In this example, the unnamed code and PBE were used to calculate the maximum atomic spin moment, minimum optical phonon frequency and mean nearest-neighbour distance for 8 crystals of three elements, and the results are collected in the table below.

| crystal | structure | max. spin moment of an atom (μB) | min. optical phonon at Γ (cm⁻¹) | mean nearest-neighbour distance (Å) |
|---|---|---|---|---|
| CePd2P2 | I4/mmm | 0.469 | 77.1 | 2.519 |
| Al5CoNi4 | P4/m | 0.300 | 118.7 | 2.490 |
| MnAgO2 | P6_3/mmc | 3.324 | 40.0 | 2.054 |
| FeSbO3 | R3c | 3.490 | 47.7 | 1.953 |
| Ba2MnO3 | C2/c | 3.676 | 50.9 | 2.244 |
| ZnCuO2 | P-6m2 | 0.111 | 139.9 | 2.018 |
| InCuF4 | Cmmm | 0.148 | 55.9 | 2.144 |
| CaMnF4 | I4/mcm | 4.151 | -72.4 | 2.135 |

A quick scan shows that the minimum optical phonon frequency ranges from -72.4 cm⁻¹ for CaMnF4 up to 139.9 cm⁻¹ for ZnCuO2. As a general pattern, the minimum optical phonon frequency tends to be lower where the maximum atomic spin moment is larger. Some crystals may not follow it. Exceptions do occur, such as Ba2MnO3 compared with MnAgO2. With 3.676 μB against 3.324 μB, Ba2MnO3 has the larger maximum atomic spin moment, but its minimum optical phonon frequency (50.9 cm⁻¹) is higher than that of MnAgO2 (40.0 cm⁻¹). As a beginner, you may be surprised to see negative phonon frequencies in this table. They are how imaginary frequencies are written, and they show that the structure is not stable in this form.